## Table of density of states near the Fermi level, change in volume per atom, distance to the site's neighbours and substitution energy for point defects in crystals that contain aluminium

Below are the density of states near the Fermi level, change in volume per atom, distance to the site's neighbours and substitution energy of 12 point defects in crystals that contain aluminium, all calculated with PBEsol in VASP.

<table>
<tr><th>crystal</th><th>crystal structure</th><th>defect</th><th>DOS within 0.4 eV of the Fermi level (states/eV per atom)</th><th>change in volume (%)</th><th>mean distance to neighbours (Å)</th><th>substitution energy (eV)</th></tr>
<tr><td>Li9Al4</td><td>C2/m</td><td>Ge-doped, cell of 26 atoms</td><td>0.24</td><td>−1.676</td><td>2.9019</td><td>−0.7</td></tr>
<tr><td>TiTaAl6</td><td>Cmmm</td><td>Zr-doped, cell of 32 atoms</td><td>0.30</td><td>1.248</td><td>2.8572</td><td>−0.2</td></tr>
<tr><td>La2Al6AgAu</td><td>P4mm</td><td>Pb-doped, cell of 30 atoms</td><td>0.28</td><td>1.716</td><td>2.8272</td><td>0.6</td></tr>
<tr><td>TiTaAl4</td><td>Amm2</td><td>Si-doped, cell of 36 atoms</td><td>0.45</td><td>−0.475</td><td>2.8120</td><td>0.0</td></tr>
<tr><td>Al4CuRu</td><td>R-3m</td><td>Sn-doped, cell of 24 atoms</td><td>0.39</td><td>1.079</td><td>2.8054</td><td>0.4</td></tr>
<tr><td>TaAl3</td><td>I4/mmm</td><td>Ti-doped, cell of 36 atoms</td><td>0.21</td><td>−0.008</td><td>2.7977</td><td>−0.4</td></tr>
<tr><td>Al2CuPt</td><td>P4mm</td><td>Ni-doped, cell of 32 atoms</td><td>0.33</td><td>−1.002</td><td>2.6417</td><td>0.6</td></tr>
<tr><td>Al4Ni3Cu</td><td>P4/mmm</td><td>Pt-doped, cell of 32 atoms</td><td>0.32</td><td>1.502</td><td>2.5848</td><td>−0.6</td></tr>
<tr><td>Zr4Al2CS</td><td>P-3m1</td><td>B-doped, cell of 32 atoms</td><td>0.51</td><td>1.108</td><td>2.3553</td><td>1.2</td></tr>
<tr><td>TiTa3Al2C2</td><td>P3m1</td><td>B-doped, cell of 32 atoms</td><td>0.33</td><td>0.604</td><td>2.1880</td><td>0.3</td></tr>
<tr><td>ZrAlWC</td><td>P-6m2</td><td>Nb-doped, cell of 32 atoms</td><td>0.48</td><td>−1.002</td><td>2.1776</td><td>0.2</td></tr>
<tr><td>AlIn3PN3</td><td>P3m1</td><td>Ga-doped, cell of 32 atoms</td><td>0.10</td><td>−1.967</td><td>1.9978</td><td>−0.8</td></tr>
</table>

B-doped Zr4Al2CS has the highest substitution energy in the table, at 1.2 eV, and Ga-doped AlIn3PN3 the lowest, at −0.8 eV. There is a tendency for a higher density of states near the Fermi level to come with a higher substitution energy. Si-doped TiTaAl4 and Pb-doped La2Al6AgAu go the other way. The density of states near the Fermi level is 0.45 states/eV per atom for Si-doped TiTaAl4 and 0.28 states/eV per atom for Pb-doped La2Al6AgAu, so higher for Si-doped TiTaAl4, but the substitution energy of Si-doped TiTaAl4 is lower, 0.0 eV against 0.6 eV. The same goes for Nb-doped ZrAlWC compared with Ni-doped Al2CuPt. Its density of states near the Fermi level is higher, 0.48 states/eV per atom versus 0.33 states/eV per atom, but its substitution energy, at 0.2 eV, is lower than the 0.6 eV of Ni-doped Al2CuPt. Averaged over the 3 crystals that contain carbon, the substitution energy comes to 0.6 eV. For the rest it is −0.1 eV.

The defects are neutral, and their energies are for atoms exchanged with the pure elements.